## Calculated transverse speed of sound and elastic constant C11 of crystals of space group R-3m

Here are 17 crystals of space group R-3m with their transverse speed of sound and elastic constant C11, all calculated with PET-OMat-S in UPET.

| crystal | transverse speed of sound (km/s) | C11 (GPa) |
|---|---|---|
| RbNbN2 | 3.7 | 300 |
| Tl4C3 | 1.7 | 123 |
| TiAl2Rh | 2.7 | 184 |
| Sr2PCl | 2.3 | 64 |
| Hf3V2CN4 | 3.5 | 420 |
| In2CN | 3.1 | 242 |
| PtSn3Se8 | 1.8 | 51 |
| ZrAlC2 | 3.6 | 335 |
| Cr7W6 | 2.3 | 352 |
| Al2NiCu5 | 2.1 | 248 |
| LaY | 2.0 | 63 |
| Al2Co2Cu | 3.0 | 192 |
| Ni2PdPt | 2.5 | 320 |
| SrLi2Ga | 1.7 | 46 |
| AlGaAu2O4 | 2.6 | 248 |
| Li5Zr2 | 2.2 | 48 |
| LiBiS2 | 2.1 | 86 |

Of the crystals in the table, 3 contain nitrogen. Their mean transverse speed of sound is 3.4 km/s, against 2.3 km/s for the others. On the whole, the transverse speed of sound rises with the elastic constant C11: where the elastic constant C11 is higher, the transverse speed of sound tends to be higher too. Against this tendency, Cr7W6 has a higher elastic constant C11 than In2CN (352 GPa against 242 GPa) and yet a lower transverse speed of sound (2.3 km/s against 3.1 km/s). I find the same kind of exception when I compare Tl4C3 with Li5Zr2. With 123 GPa against 48 GPa, Tl4C3 has the higher elastic constant C11, and still its transverse speed of sound is lower: 1.7 km/s, where Li5Zr2 gives 2.2 km/s.